Calculated mean nearest-neighbour distance, bulk modulus, density and Debye temperature of crystals of four elements

We used SevenNet with SevenNet-l3i5 to calculate the mean nearest-neighbour distance, bulk modulus, density and Debye temperature of 10 crystals of four elements. The table shows the values.

| crystal | mean nearest-neighbour distance (Å) | bulk modulus (GPa) | density (g/cm³) | elastic Debye temperature (K) |
|---|---|---|---|---|
| Sc4AlGaN6 (C2/m) | 2.1768 | 199 | 4.659 | 673.55 |
| Al2Ga4PN5 (P1) | 1.9612 | 141 | 4.785 | 544.33 |
| Ba2HfGeO6 (P4/mmm) | 2.1673 | 152 | 7.495 | 503.35 |
| Lu2ScAlO6 (R-3) | 1.9991 | 140 | 7.474 | 477.12 |
| Ti4Ni4Si3Ge (Pm) | 2.4103 | 165 | 6.010 | 458.67 |
| Ti2MnCdO6 (R-3) | 1.9515 | 149 | 5.080 | 455.32 |
| LuTiSi2O7 (C2/c) | 1.7263 | 152 | 4.901 | 443.08 |
| CuAgSi4P6 (Cm) | 2.2595 | 79 | 3.498 | 378.20 |
| La4Se3SO4 (Cm) | 2.3841 | 77 | 5.945 | 283.69 |
| Al2In2Sb3P (Pmm2) | 2.6192 | 47 | 4.641 | 221.27 |

The bulk modulus and the Debye temperature tend to rise together. An exception is Ti4Ni4Si3Ge. Its bulk modulus is higher than that of Al2Ga4PN5 (165 GPa against 141 GPa), but its Debye temperature is lower: 458.67 K against 544.33 K. LuTiSi2O7 and Lu2ScAlO6 likewise depart from the trend. Of the two, LuTiSi2O7 has the higher bulk modulus (152 GPa and 140 GPa). The Debye temperature of LuTiSi2O7 (443.08 K) is nonetheless lower than that of Lu2ScAlO6 (477.12 K). The 3 crystals that contain phosphorus have a mean bulk modulus of 89 GPa. The others have a mean of 148 GPa. The bulk modulus ranges from 47 GPa for Al2In2Sb3P to 199 GPa for Sc4AlGaN6.